For 9 crystals that contain sulfur I calculated the minimum optical phonon frequency, formation energy, maximum zone-centre phonon frequency without LO shift and band gap with WC, using SIESTA 5.4.2, and collected the results in the table below.

```
crystal    structure  min. optical phonon at Γ (cm⁻¹)  formation energy (eV/atom)  max. phonon at Γ, no LO shift (cm⁻¹)  band gap (eV)
FeRuS4          P2/m                              180                       −0.80                                488.86          0.710
MgSc2S4       spinel                               82                       −1.93                                363.34          1.444
CdCuS2          C2/m                               60                       −0.31                                319.33          0.000
MgS3         P-42_1m                               48                       −0.58                                430.13          1.361
Ca2SO           Pmma                               44                       −2.49                                400.84          0.831
Zn3CdSeS3       P3m1                               29                       −0.70                                335.71          0.808
Ta2S5         I4/mmm                              −60                       −0.54                                540.85          0.000
Cd2PbS3         Cmmm                             −108                       −0.34                                302.73          0.000
Ge2SnS3         Immm                             −108                       −0.38                                224.75          0.000
```

As a rough rule, crystals with a higher formation energy here tend to have a smaller band gap, though not in every case. Compare MgS3 with FeRuS4. Although MgS3 has the higher formation energy, −0.58 eV/atom against −0.80 eV/atom, its band gap of 1.361 eV is larger than that of FeRuS4, 0.710 eV.

A quick word on the table: negative phonon frequencies are really imaginary frequencies, written with a minus sign by convention. Any such mode means that the structure isn't stable in this form.